For 6 point defects in crystals that contain sulfur, the distance to the site's neighbours and change in volume per atom were calculated with r2SCAN using the unnamed code, and the results are given below.

```
crystal   crystal structure                      defect  mean distance to neighbours (Å)  change in volume (%)
Cs4Au6S5               P31m                      25% Ba                             3.97                  −4.8
LaZnSbS              P4/nmm  Sr-doped, cell of 32 atoms                             2.89                   0.9
CdPbSeS                 R3m  Sb-doped, cell of 28 atoms                             2.63                  −0.4
NbSnS2             P6_3/mmc  Se-doped, cell of 32 atoms                             2.58                   0.8
AgGaS2                I-42d  Cd-doped, cell of 32 atoms                             2.51                   1.5
Al2CS                   R3m   P-doped, cell of 64 atoms                             2.33                   1.3
```

A larger distance to the site's neighbours generally went together with a smaller change in volume per atom. Sr-doped LaZnSbS and Sb-doped CdPbSeS did not follow this tendency. Sr-doped LaZnSbS had the larger distance to the site's neighbours of the two (2.89 Å against 2.63 Å), but its change in volume per atom of 0.9 % was larger than the −0.4 % of Sb-doped CdPbSeS. Of all entries, the distance to the site's neighbours of Cs4Au6S5 with 25% Ba was largest (3.97 Å), and that of P-doped Al2CS was smallest (2.33 Å).